Below are minimum optical phonon frequency, mean nearest-neighbour distance and electronic permittivity for 12 crystals that contain magnesium. These are calculated values, obtained with LDA in VASP.

<table>
<tr><th>crystal</th><th>min. optical phonon at Γ (cm⁻¹)</th><th>mean nearest-neighbour distance (Å)</th><th>electronic relative permittivity</th></tr>
<tr><td>Mg3Te2Se (P3m1)</td><td>32.01</td><td>2.6518</td><td>5.421</td></tr>
<tr><td>MgPbSe2 (P3m1)</td><td>16.01</td><td>2.6327</td><td>7.194</td></tr>
<tr><td>Mg3ZnS4 (P4/mmm)</td><td>32.14</td><td>2.5192</td><td>6.628</td></tr>
<tr><td>Mg2TeS (P3m1)</td><td>60.30</td><td>2.5110</td><td>5.080</td></tr>
<tr><td>Mg4ZnO5 (Immm)</td><td>146.37</td><td>2.0789</td><td>3.446</td></tr>
<tr><td>MgO (P6_3/mmc)</td><td>297.07</td><td>1.9950</td><td>2.945</td></tr>
<tr><td>Lu2MgO4 (I4/mmm)</td><td>-149.45</td><td>1.9635</td><td>4.479</td></tr>
<tr><td>MgO (Pm-3n)</td><td>186.60</td><td>1.9551</td><td>2.603</td></tr>
<tr><td>MgZnO2 (R3m)</td><td>75.80</td><td>1.9503</td><td>3.810</td></tr>
<tr><td>MgZn2O3 (Imm2)</td><td>120.72</td><td>1.9480</td><td>4.041</td></tr>
<tr><td>MgGeO3 (R-3)</td><td>205.69</td><td>1.8869</td><td>3.556</td></tr>
<tr><td>MgSiO3 (C2/m)</td><td>155.90</td><td>1.6943</td><td>2.963</td></tr>
</table>

MgPbSe2 and MgO (Pm-3n) mark the two ends of the electronic permittivity range. The value is 7.194 for MgPbSe2 and 2.603 for MgO (Pm-3n). Crystals with a higher minimum optical phonon frequency mostly have a lower electronic permittivity.

An exception: Mg3ZnS4 has a higher minimum optical phonon frequency than Lu2MgO4 (32.14 cm⁻¹ against -149.45 cm⁻¹), yet its electronic permittivity of 6.628 is higher than the 4.479 of Lu2MgO4. Splitting the table, the 8 crystals that contain oxygen average 3.480 in electronic permittivity. The others average 6.081.

The table lists phonon frequencies. A negative entry marks an imaginary frequency. Such a frequency shows that the structure is not stable in this form.